### Table of minimum direct gaps for crystals that contain boron

With r2SCAN in VASP 6.6.1, the minimum direct gaps were calculated for 16 crystals that contain boron, and the table collects the results. The calculations start from structures relaxed earlier with rev-vdW-DF2. No calculation is needed for the mean atomic mass, which follows from the formula.

| crystal | structure | mean atomic mass (u) | minimum direct gap (eV) |
|---|---|---|---|
| BAs | P-6m2 | 42.87 | 0.9 |
| InBN2 | Pmm2 | 38.41 | 0.4 |
| In3B5N8 | Pmm2 | 31.91 | 0.6 |
| InB2N3 | R-3c | 29.74 | 2.6 |
| AlB3As2N2 | Pmm2 | 29.66 | 1.2 |
| Al2B2AsN3 | P-6m2 | 24.07 | 0.8 |
| ScBN2 | Cm | 20.95 | 1.5 |
| GaB5P2N4 | Cm | 20.15 | 1.7 |
| B2PN | C2/m | 16.65 | 1.4 |
| AlB5P2N4 | Cm | 16.58 | 1.5 |
| AlBN2 | Cm | 16.45 | 3.5 |
| AlBN2 | Pmma | 16.45 | 3.1 |
| AlBN2 | C2/m | 16.45 | 3.1 |
| BN | Fmm2 | 12.41 | 5.2 |
| BN | P6_3/mmc | 12.41 | 4.2 |
| BN | R3m | 12.41 | 5.4 |

Of the crystals listed, BN (R3m) has the largest minimum direct gap, at 5.4 eV, and InBN2 the smallest minimum direct gap, at 0.4 eV. As a tendency, crystals whose minimum direct gap is larger have a lower mean atomic mass. The tendency does not hold for InB2N3 and B2PN: the minimum direct gap of InB2N3 is larger (2.6 eV against 1.4 eV), but its mean atomic mass, 29.74 u, is higher than that of B2PN, 16.65 u. Also contrary to the tendency, BAs has a larger minimum direct gap than In3B5N8, 0.9 eV compared with 0.6 eV, while its mean atomic mass, at 42.87 u, is higher than the 31.91 u found for In3B5N8. For the 3 crystals that contain arsenic, the minimum direct gap averages 1.0 eV. The remaining crystals average 2.6 eV.